**Computed electronic permittivity and density of crystals that contain phosphorus**

Below are 7 crystals that contain phosphorus. For each, the electronic permittivity and density were calculated with PBE, using VASP.

| crystal | structure | electronic relative permittivity | density (g/cm³) |
|---|---|---|---|
| Al2B3P5 | C2 | 10.037 | 2.679 |
| Al3GaAs2P2 | Pm | 9.581 | 3.393 |
| Al2GaP3 | Cmc2_1 | 8.870 | 2.873 |
| ScP | zinc blende | 8.138 | 2.415 |
| Al2PCl | Pmn2_1 | 6.944 | 1.833 |
| Li3P | P6_3/mmc | 6.886 | 1.474 |
| BaNa2MgP2O8 | P-3 | 2.790 | 3.764 |

Knowing the density of a crystal in this table does not tell us much about its electronic permittivity. The 4 crystals that contain aluminium have a mean electronic permittivity of 8.858. For the others, the mean is 5.938. It is usual for PBE to give slightly larger volumes than measured, and thus slightly lower densities.